The following table gives 6 crystals that contain tungsten together with their effective hole mass, electronic permittivity and linear thermal expansion coefficient at 300 K, as obtained from PBEsol calculations run in VASP 6.6.1.

```
crystal         hole mass (mₑ)  electronic relative permittivity  linear thermal expansion at 300 K (×10⁻⁶/K)
WMoPb2O8 (I-4)             1.4                               5.3                                           15
BaW2PbO8 (I-4)             2.8                               4.3                                           15
WPbO4 (I4_1/a)             1.4                               5.1                                           14
SrW2PbO8 (I-4)             2.2                               4.4                                           13
Sr2WMoO8 (I-4)             2.4                               3.7                                           12
SrWO4 (I4_1/a)             2.4                               3.6                                           12
```

If you sort the table by linear thermal expansion coefficient at 300 K, you will find that a larger linear thermal expansion coefficient at 300 K generally means a higher electronic permittivity. Look at BaW2PbO8 and WPbO4 to see that the rule is not strict: BaW2PbO8 has a larger linear thermal expansion coefficient at 300 K (15 ×10⁻⁶/K against 14 ×10⁻⁶/K), but a lower electronic permittivity (4.3 against 5.1). The mean linear thermal expansion coefficient at 300 K is 12 ×10⁻⁶/K for the 3 crystals that contain strontium and 15 ×10⁻⁶/K for all other crystals in the table.